**Volume per atom and density of states near the Fermi level for a set of crystals that contain ruthenium**

The table below lists the volume per atom and density of states near the Fermi level of 10 crystals that contain ruthenium, calculated with mBEEF in VASP 6.6.1. Keep in mind that the mean atomic mass is given by the formula. It is not an output of the calculations.

| crystal | structure | volume per atom (Å³) | DOS within 0.2 eV of the Fermi level (states/eV per atom) | mean atomic mass (u) |
|---|---|---|---|---|
| IrRuO4 | Cmmm | 10.5 | 0.441 | 59.55 |
| V3Ru | Cmcm | 13.1 | 0.531 | 63.47 |
| AlRu | CsCl type | 13.0 | 0.749 | 64.03 |
| Ti2RuMo2 | I4/mmm | 15.0 | 0.464 | 77.74 |
| AlRu3Mo2 | P4/mmm | 13.9 | 0.847 | 87.02 |
| AgRu | CsCl type | 15.1 | 1.437 | 104.47 |
| Ta2AlRu3 | P4/mmm | 14.6 | 0.745 | 115.35 |
| AlRu3W2 | P4/mmm | 13.9 | 0.761 | 116.31 |
| HfInIrRu | F-43m | 16.2 | 0.099 | 146.65 |
| PtRu | CsCl type | 14.3 | 1.345 | 148.07 |

The volume per atom ranges from 10.5 Å³ for IrRuO4 to 16.2 Å³ for HfInIrRu. In most cases, the crystals whose mean atomic mass is higher are also those whose volume per atom is larger. AlRu3W2 and Ti2RuMo2 go against this tendency. The mean atomic mass is 116.31 u for AlRu3W2 and 77.74 u for Ti2RuMo2, so it is higher for AlRu3W2, but the volume per atom of AlRu3W2 is smaller: 13.9 Å³ compared with 15.0 Å³. The tendency is broken once more by PtRu and AgRu. Although the mean atomic mass of PtRu is higher (148.07 u against 104.47 u), the volume per atom of PtRu is smaller, with 14.3 Å³ against 15.1 Å³.